The following density, formation energy and volume per atom of 7 crystals that contain arsenic were calculated with VASP at the AM05 level. The mean atomic mass needs no calculation of the crystal and is derived from the formula alone.

```
crystal,density (g/cm³),formation energy (eV/atom),volume per atom (Å³),mean atomic mass (u)
Mg3Cu3As4 (P-43m),4.8,-0.12,19.583,56
Ga3SbAs2 (I-4m2),5.4,-0.24,24.694,80
Mg3Ni3As4 (P-43m),5.0,-0.28,18.050,55
AlGaAsN (Pmm2),4.8,-0.32,16.031,46
Li9Sb2As (Cmcm),2.9,-0.62,18.393,32
Li18SbAs5 (P-62m),2.6,-0.65,16.580,26
Ta2AsP (Cm),12.0,-0.81,16.157,117
```

The formation energies span -0.81 eV/atom (Ta2AsP) to -0.12 eV/atom (Mg3Cu3As4). Crystals with a larger volume per atom mostly have a higher formation energy as well, though not without exception. The tendency does not hold for Li18SbAs5 and AlGaAsN. With a larger volume per atom (16.580 Å³ against 16.031 Å³), Li18SbAs5 still has a lower formation energy (-0.65 eV/atom against -0.32 eV/atom). With volumes per atom of 18.050 Å³ and 18.393 Å³, Mg3Ni3As4 and Li9Sb2As are almost alike in volume per atom, yet their formation energies differ clearly: -0.28 eV/atom against -0.62 eV/atom.